## Films that contain arsenic: electron affinity and band gap

The electron affinity and band gap of 10 films that contain arsenic were calculated with PBE in CP2K and are tabulated below.

```
crystal,crystal structure,film,electron affinity (eV),band gap (eV)
RbAsF6(11-20),R-3,11.7 Å,4.74,4.557
Ga5AsP4(11-20),R3m,3.9 Å,3.63,1.877
Cd2As2O7(110),C2/m,11.1 Å,5.53,1.749
Al4InAs2P3(11-20),R3m,8.0 Å,4.25,1.373
Al5As4P(11-20),R3m,8.0 Å,4.29,1.240
Ga5SbAs2P2(11-20),R3m,8.1 Å,3.95,1.009
ZnSnAsP(010),Cc,8.2 Å,4.35,0.662
Ga2AsN(11-20),P3m1,7.3 Å,4.40,0.557
Ga5InAs6(010),Cm,6.2 Å,4.66,0.363
Al2GaSbAs2(010),Cm,6.3 Å,4.89,0.261
```

Of the crystals listed, Cd2As2O7(110) has the largest electron affinity (5.53 eV) and Ga5AsP4(11-20) the smallest electron affinity (3.63 eV). Here band gap gives no clear indication of electron affinity. The 5 crystals that contain phosphorus have a mean electron affinity of 4.09 eV, the others one of 4.84 eV.